**Calculated density, volume per atom and formation energy of crystals of three elements**

The table gives calculated values for 9 crystals of three elements. It shows the density, volume per atom and formation energy. We used r2SCAN in VASP 6.6.1 for all of them.

\begin{tabular}{lrrr}
\hline
crystal & density (g/cm³) & volume per atom (Å³) & formation energy (eV/atom) \\
\hline
HfV4Si3 (I4/mcm) & 6.95 & 13.930 & -0.4512 \\
Nb5VN6 (P-6) & 7.48 & 11.091 & -1.3279 \\
HfW5N6 (P-6m2) & 15.78 & 10.360 & -0.2799 \\
Rb2Co3S4 (Fmmm) & 3.99 & 22.029 & -0.8365 \\
TiPt2Mo5 (P-4m2) & 12.23 & 15.573 & -0.2456 \\
LiSbS2 (C2/c) & 3.78 & 21.195 & -0.7902 \\
Hf3TiO8 (Cmmm) & 9.56 & 10.299 & -3.6383 \\
Zn2SnO4 (Pbam) & 6.41 & 11.607 & -1.7286 \\
Mg3Sb2As4 (P-43m) & 4.06 & 28.000 & -0.2062 \\
\hline
\end{tabular}

Crystals with a higher density mostly have a smaller volume per atom. This is a trend, not a strict rule. An exception is TiPt2Mo5. Its density is higher than that of Nb5VN6, at 12.23 g/cm³ against 7.48 g/cm³. Its volume per atom is larger, though, at 15.573 Å³ against 11.091 Å³. TiPt2Mo5 has the larger volume per atom, but it is still denser than Nb5VN6. The reason is that its atoms are heavier on average. The mean atomic mass is 114.72 u for TiPt2Mo5 and 49.96 u for Nb5VN6. Of all the crystals, HfW5N6 has the highest density (15.78 g/cm³). LiSbS2 has the lowest density (3.78 g/cm³). Of the crystals in the table, 3 contain hafnium. On average, their density is 10.76 g/cm³. For the remaining ones it is 6.33 g/cm³.